### Values of surface energy and mean nearest-neighbour distance for films that contain silver

The 11 films that contain silver below are listed with their surface energy and mean nearest-neighbour distance, computed by PET-OMat-S in UPET.

```
crystal          crystal structure    film  surface energy (J/m²)  mean nearest-neighbour distance (Å)
Al2NiAgRu(110)                I4mm   6.3 Å                   1.64                               2.5161
TiAg(100)                   P4/nmm  10.1 Å                   1.53                               2.7939
ZrAg(100)                   P4/nmm   3.4 Å                   1.48                               2.8683
Sc2Nb2AgAu(010)                 Cm   9.1 Å                   1.46                               2.7806
InNiAg(100)                   I4mm   7.9 Å                   1.00                               2.6416
Al2CuAg(110)                  P4mm   7.9 Å                   1.00                               2.6480
Al2AgPd(110)               Heusler  11.1 Å                   0.73                               2.6543
Ag3As(0001)               P6_3/mmc   9.6 Å                   0.54                               2.8991
BeAg2SnSe4(100)                I-4   8.8 Å                   0.49                               2.3702
InAg3(10-10)                 P-3m1  10.4 Å                   0.41                               2.8967
K2TaAgS4(010)                 Fddd   6.8 Å                   0.14                               2.5364
```

The surface energy does not follow the mean nearest-neighbour distance in any consistent way here. The mean nearest-neighbour distance of Al2NiAgRu(110), 2.5161 Å, is close to that of K2TaAgS4(010), 2.5364 Å. Their surface energy differs markedly, 1.64 J/m² against 0.14 J/m². The surface energy ranges from 0.14 J/m² for K2TaAgS4(010) to 1.64 J/m² for Al2NiAgRu(110).